A look at density of states near the Fermi level and surface energy across films that contain cobalt

We calculated density of states near the Fermi level and surface energy for 8 films that contain cobalt with PBE, using GPAW 26.7.0, and put the results in the table below.

```
crystal         crystal structure   film  DOS within 0.2 eV of the Fermi level (states/eV per atom)  surface energy (J/m²)
CoRh(11-20)               WC type  8.0 Å                                                        1.4                  2.284
CoSbS(100)                 Pmn2_1  5.5 Å                                                        0.9                  1.062
ZnCo(10-10)             NiAs type  6.8 Å                                                        0.9                  1.169
FeCoB2(010)                  Amm2  5.7 Å                                                        0.8                  3.163
FeCo(010)                    Cmmm  6.1 Å                                                        0.8                  2.263
CoSn2(101)                 I4/mcm  8.3 Å                                                        0.7                  0.724
CoAuAs2S2(100)               P2_1  5.9 Å                                                        0.6                  0.411
Sr2CoH6(111)                Fm-3m  8.6 Å                                                        0.3                  0.503
```

CoRh(11-20) has the highest density of states near the Fermi level here, 1.4 states/eV per atom. At the other end is Sr2CoH6(111), with 0.3 states/eV per atom. Roughly speaking, crystals with a higher density of states near the Fermi level tend to have a higher surface energy too. It doesn't hold for CoSbS(100) compared with FeCoB2(010). Its density of states near the Fermi level is higher (0.9 states/eV per atom against 0.8 states/eV per atom), yet its surface energy, at 1.062 J/m², is lower than that of FeCoB2(010), at 3.163 J/m².